Using LDA (VWN) as implemented in FLEUR, we computed the band gaps of 7 crystals that contain bromine. The table below summarizes these values. All structures had previously been relaxed with rVV10, a different method from the one used for the properties. The mean atomic mass in the table is not a calculated result, but follows directly from the chemical formula.

```
crystal,band gap (eV),mean atomic mass (u)
PbBr2 (R-3m),2.3,122.3
Pb3I5Br (P3m1),2.0,148.4
Ge3I5Br (P3m1),1.6,103.6
CoBr2 (CdI2 type),0.0,72.9
Mn2PBr (P3m1),0.0,55.2
TiPBr (P-6m2),0.0,52.9
PbBr2 (CdI2 type),2.2,122.3
```

Crystals with a larger band gap tend to have a higher mean atomic mass as well. An exception is PbBr2 (R-3m): its band gap is larger than that of Pb3I5Br (2.3 eV against 2.0 eV), yet its mean atomic mass is lower (122.3 u against 148.4 u). Averaged over the 3 crystals that contain lead, the band gap is 2.2 eV, compared with 0.4 eV for the remaining ones.